**Minimum direct gap, ionisation energy, electron affinity and layer spacing of sheets that contain phosphorus**

For 7 sheets that contain phosphorus, we calculated the minimum direct gap, ionisation energy, electron affinity and layer spacing with rVV10, running the unnamed code. Here is what came out.

```
crystal        form  minimum direct gap (eV)  ionisation energy (eV)  electron affinity (eV)  layer spacing (Å)
AlB3P4     2 layers                      0.3                   5.231                    4.98              7.194
BP         2 layers                      0.5                   5.239                    4.72              3.740
AgBP2S6    3 layers                      1.1                   5.816                    4.69              6.388
GaAsP2Se6  2 layers                      1.0                   5.215                    4.53              6.668
Ge3As2P    2 layers                      0.9                   5.065                    4.32              6.730
MgPSe3     3 layers                      1.9                   6.051                    4.16              6.715
SiP        2 layers                      1.4                   5.474                    4.13              6.800
```

The minimum direct gap ranges from 0.3 eV for AlB3P4 up to 1.9 eV for MgPSe3. As a rough rule here, the larger the minimum direct gap, the smaller the electron affinity. The trend does not hold for AgBP2S6 compared with Ge3As2P. With 1.1 eV against 0.9 eV, AgBP2S6 has the larger minimum direct gap, but its electron affinity of 4.69 eV is larger than that of Ge3As2P, which is 4.32 eV.